The following table contains volumes per atom for 10 crystals of space group P3m1. The values were calculated with the chgnet package at the CHGNet 0.3.0 level. Unlike the other values, the mean atomic mass follows from the chemical formula.

| crystal | mean atomic mass (u) | volume per atom (Å³) |
|---|---|---|
| CuAuSn2 | 124 | 21.544 |
| AlGa3In2As6 | 76 | 25.639 |
| SiGe3 | 61 | 22.952 |
| CdZnS2 | 60 | 23.150 |
| SrCeO3 | 55 | 15.811 |
| Si3Sn | 51 | 23.814 |
| Al3InP4 | 40 | 21.898 |
| Si2GeC | 35 | 14.564 |
| GaAlN2 | 31 | 11.152 |
| Si5GeC6 | 24 | 10.753 |

Among the crystals listed, AlGa3In2As6 has the largest volume per atom, at 25.639 Å³, and Si5GeC6 the smallest, at 10.753 Å³. Where the mean atomic mass is higher, the volume per atom is, as a rule, larger too. This tendency is not followed by CuAuSn2 and Si3Sn. Although CuAuSn2 has the higher mean atomic mass (124 u against 51 u), its volume per atom is smaller (21.544 Å³ against 23.814 Å³). SrCeO3 and Al3InP4 also depart from the tendency. Although a higher mean atomic mass is found for SrCeO3 (55 u against 40 u), its volume per atom is smaller, with 15.811 Å³ against 21.898 Å³ for Al3InP4.